The table lists change in volume per atom, density of states near the Fermi level and distance to the site's neighbours for 11 point defects in crystals that contain titanium. All values were calculated with r2SCAN in GPAW.

```
crystal,crystal structure,defect,change in volume (%),DOS within 0.4 eV of the Fermi level (states/eV per atom),mean distance to neighbours (Å)
HfTiSi3Ge,C2,25% Sb,1.94,0.295,2.839
Zr2TiPdSi4,Pm,25% Ga,0.84,0.529,2.736
HfTi3C2N2,Pmmm,25% O,0.55,0.275,2.293
ZrTi5N6,P-3m1,16.7% B,3.42,0.409,2.264
TiNbC2,R-3m,12.5% B,1.18,0.289,2.231
Ti2W2SiC3,P-3m1,8.33% Nb,0.30,0.381,2.213
Ti2TaSiC2,P-6m2,25% W,-0.19,0.377,2.191
ZrTiN2,P-6m2,25% Ta,-1.64,0.354,2.190
TiNbAlC,P-3m1,"Ta-doped, cell of 32 atoms",-0.11,0.320,2.162
TiMo3CN3,P3m1,16.7% W,0.28,0.478,2.115
Ti3Ta3Al2C4,P3m1,16.7% V,-1.14,0.362,2.036
```

Knowing the density of states near the Fermi level of a crystal here says little about its distance to the site's neighbours.